# Crystals of space group P4/mmm: maximum atomic spin moment, degree of spin polarisation near the Fermi level and Fermi velocity

For 8 crystals of space group P4/mmm, FLEUR calculations at the WC level give the maximum atomic spin moment, degree of spin polarisation near the Fermi level and Fermi velocity shown below. All crystal structures had first been relaxed with PBE.

| crystal | max. spin moment of an atom (μB) | degree of spin polarisation (%) | mean Fermi velocity (×10⁵ m/s) |
|---|---|---|---|
| Co2Cu | 1.780 | 80.2 | 2.345 |
| Co2NiIr | 1.538 | 33.7 | 2.577 |
| CoAu | 1.789 | 73.9 | 2.917 |
| MnFePd2 | 3.696 | 67.7 | 3.063 |
| LiCoO2 | 1.914 | 51.0 | 3.130 |
| MnNi | 3.483 | 58.5 | 3.563 |
| HfCrCN | 2.237 | 46.0 | 3.965 |
| MnCrSe2 | 4.216 | 35.0 | 5.512 |

Crystals with a higher Fermi velocity mostly have a larger maximum atomic spin moment as well. Compare HfCrCN with MnFePd2. With 3.965 ×10⁵ m/s, HfCrCN has the higher Fermi velocity (against 3.063 ×10⁵ m/s), yet its maximum atomic spin moment of 2.237 μB is smaller than the 3.696 μB of MnFePd2. The highest Fermi velocity belongs to MnCrSe2 (5.512 ×10⁵ m/s), the lowest to Co2Cu (2.345 ×10⁵ m/s).